For 9 crystals of two elements, the following table gives the maximum instantaneous d-shell moment, quasiparticle mass enhancement and maximum lasting d-shell moment as calculated with PBEsol+DMFT in w2dynamics. The crystal structures come from an earlier relaxation with r2SCAN. The DMFT results are for the paramagnetic state at 600 K.

```
crystal	structure	max. instantaneous moment of a d shell (μB)	mass enhancement	max. lasting moment of a d shell (μB)
Al3Ru2	P-3m1	1.383	1.126	0.07
Ir3Ru	Imm2	1.578	1.059	0.14
TiC	WC type	1.508	1.057	0.00
Nb2V	I4/mmm	1.916	1.264	0.45
RuSi	Pnma	1.436	1.148	0.12
PdPt3	I4/mmm	0.788	1.027	0.08
In2Co	P4/mmm	1.402	1.401	0.21
TaRu3	P6_3/mmc	1.537	1.165	0.13
VCu3	P4/mmm	2.008	1.328	0.48
```

Where the maximum lasting d-shell moment is larger, the maximum instantaneous d-shell moment is mostly larger too. The tendency does not hold for PdPt3 and TiC. With 0.08 μB against 0.00 μB, PdPt3 has the larger maximum lasting d-shell moment, yet its maximum instantaneous d-shell moment is smaller: 0.788 μB against 1.508 μB. The maximum instantaneous d-shell moment ranges from 0.788 μB for PdPt3 to 2.008 μB for VCu3.